# Computed transverse speed of sound, Poisson's ratio and volume per atom for crystals that contain lead

This table holds calculated transverse speed of sound, Poisson's ratio and volume per atom for 16 crystals that contain lead, obtained with PET-OMat-S in UPET 0.3.1. Some of these crystals exist only on paper, and the calculations did not show whether all of them can be made.

```
crystal              transverse speed of sound (km/s)  Poisson's ratio  volume per atom (Å³)
La5Pb3Br (P6_3/mcm)                               1.8             0.27                  32.6
CdCu2PbTe4 (I-42m)                                1.5             0.36                  31.9
Si5Ge5Pb2 (P3m1)                                  2.5             0.26                  25.1
Mg3Sn2PbSe6 (C2/m)                                2.2             0.28                  24.8
GePb3C2 (Imm2)                                    2.0             0.27                  23.3
PtPb (NiAs type)                                  1.3             0.37                  23.2
Si5Pb (P-1)                                       3.1             0.26                  23.2
Mg3PbSe2S2 (Cmmm)                                 2.6             0.27                  21.9
Mn2HgPb (P4/mmm)                                  0.9             0.42                  20.4
CoSnPb (Ima2)                                     1.9             0.29                  20.0
Cu2Pb (I4/mmm)                                    1.1             0.42                  17.8
V2GePb (Pmmm)                                     2.1             0.34                  17.4
TaPb2BiO6 (C2/m)                                  2.0             0.35                  15.4
ZnNi2Pb (Heusler)                                 1.2             0.43                  14.8
ScTaPb2O6 (C2/m)                                  2.8             0.30                  13.7
Si2PbN4 (I-42d)                                   3.6             0.30                  12.1
```

On the whole, the Poisson's ratio fell as the transverse speed of sound rose, though not in every case. ScTaPb2O6 and La5Pb3Br went against this. ScTaPb2O6 had the higher transverse speed of sound, 2.8 km/s against 1.8 km/s, but its Poisson's ratio, 0.30, was higher than the 0.27 of La5Pb3Br. Across the table, the 3 crystals that contain silicon had a mean Poisson's ratio of 0.27, and the others one of 0.34.